The table below gives the band gap, mean nearest-neighbour distance and electron affinity of 15 films that contain tellurium. All values come from PBE calculations carried out in the unnamed code.

```
crystal	crystal structure	film	band gap (eV)	mean nearest-neighbour distance (Å)	electron affinity (eV)
ZnBe3TeSe2S(010)	Cm	7.6 Å	2.0	2.168	4.08
ZnBe3Te2S2(11-20)	R3m	9.6 Å	1.8	2.223	3.58
PtTeSe(11-20)	P3m1	3.9 Å	0.5	2.524	4.19
Mg4TeSe3(11-20)	R3m	8.7 Å	2.3	2.567	3.48
LiGaTe2(11-20)	R3m	15.4 Å	0.4	2.604	4.67
ZnTe(110)	zinc blende	13.1 Å	1.5	2.638	3.64
Hg5Te3Se2(11-20)	R3m	9.2 Å	0.7	2.707	4.46
Cd2Hg2Te3Se(11-20)	R3m	4.6 Å	1.5	2.726	3.82
ZnCdHgTe3(010)	–	9 Å, Te at the surface	1.1	2.731	4.05
CdHg2Te2Se(11-20)	P3m1	9.2 Å	0.8	2.734	4.36
HgTe(10-10)	P3_221	17.8 Å	0.8	2.734	4.20
Cd5Te4Se(11-20)	R3m	6.9 Å	1.4	2.762	3.92
GeSn2Te2Se(11-20)	P3m1	4.3 Å	0.9	2.791	3.83
Pb4TeSeS2(11-20)	R3m	8.8 Å	1.3	2.833	3.46
CdPbTe2(10-10)	R-3m	6.5 Å	0.6	2.906	4.10
```

LiGaTe2(11-20) shows the largest electron affinity in the table (4.67 eV), while Pb4TeSeS2(11-20) shows the smallest (3.46 eV). Crystals with a larger band gap mostly have a smaller electron affinity.

One exception concerns ZnBe3TeSe2S(010) and Pb4TeSeS2(11-20): ZnBe3TeSe2S(010) has the larger band gap, 2.0 eV compared with 1.3 eV, but its electron affinity, 4.08 eV, is larger than the 3.46 eV of Pb4TeSeS2(11-20). The mean electron affinity is 3.71 eV among the 3 crystals that contain sulfur and 4.06 eV among the others.